## Crystals of space group Pm-3m and their mean nearest-neighbour distance and Debye temperature

This table gives mean nearest-neighbour distance and Debye temperature for 11 crystals of space group Pm-3m. The values are not measured. They were calculated with PET-OMat-S+D3(BJ), using UPET.

| crystal | mean nearest-neighbour distance (Å) | elastic Debye temperature (K) |
|---|---|---|
| Sr3SbCl3 | 3.12 | 239.55 |
| K8Se3S | 3.23 | 177.86 |
| K8SeS3 | 3.20 | 213.38 |
| La3LuN4 | 2.58 | 407.77 |
| Mg3ZnO4 | 2.12 | 787.74 |
| Sr3NCl3 | 2.85 | 328.95 |
| Sr3AsCl3 | 3.03 | 271.61 |
| Sr4Se3S | 3.08 | 280.86 |
| Sr4SeS3 | 3.02 | 316.33 |
| LaLu3N4 | 2.44 | 455.95 |
| Ca3BiCl3 | 2.99 | 248.00 |

Of all crystals in the table, K8Se3S has the largest mean nearest-neighbour distance and Mg3ZnO4 the smallest. In general, the Debye temperature is lower where the mean nearest-neighbour distance is larger, although there are exceptions. Sr4Se3S and Ca3BiCl3 do not follow this tendency. Sr4Se3S has the larger mean nearest-neighbour distance (3.08 Å against 2.99 Å), but its Debye temperature is higher (280.86 K against 248.00 K).